# Crystals of space group I422 that contain gold and their calculated mean nearest-neighbour distance, density and lattice parameter c

Calculations with MACE-MPA-0 in MACE 0.3.16 have given us the mean nearest-neighbour distance, density and lattice parameter c of 10 crystals of space group I422 that contain gold, which are set out in the table below. The mean atomic mass depends only on the formula, so it is not an outcome of the calculations.

```
crystal  mean nearest-neighbour distance (Å)  density (g/cm³)  c (Å)  mean atomic mass (u)
Na4MgAu                               3.1030             2.98   5.47                  52.2
MnAl4Au                               2.6292             6.15   5.26                  60.0
Al4CuAu                               2.6338             6.23   5.12                  61.4
Zr4CoAu                               2.7962             8.57   5.36                 103.5
In4CuAu                               2.8729             9.17   5.45                 120.0
NiAuPb4                               2.9802            12.22   5.65                 180.7
CoAuPb4                               2.9791            12.32   5.70                 180.8
AuRhPb4                               2.9996            12.66   5.78                 188.1
AgAuPb4                               3.0779            11.67   5.85                 188.9
AuRhBi4                               3.0397            12.35   6.00                 189.3
```

On the whole, crystals with a higher mean atomic mass also tend to have a larger lattice parameter c, although the trend is not without exceptions. Against this trend, Al4CuAu combines a higher mean atomic mass than Na4MgAu (61.4 u versus 52.2 u) with a lattice parameter c that is smaller (5.12 Å versus 5.47 Å). The mean lattice parameter c of the 4 crystals that contain lead is 5.75 Å. The crystals that remain have a mean lattice parameter c of 5.44 Å. The largest lattice parameter c in the table belongs to AuRhBi4 (6.00 Å), and the smallest to Al4CuAu (5.12 Å).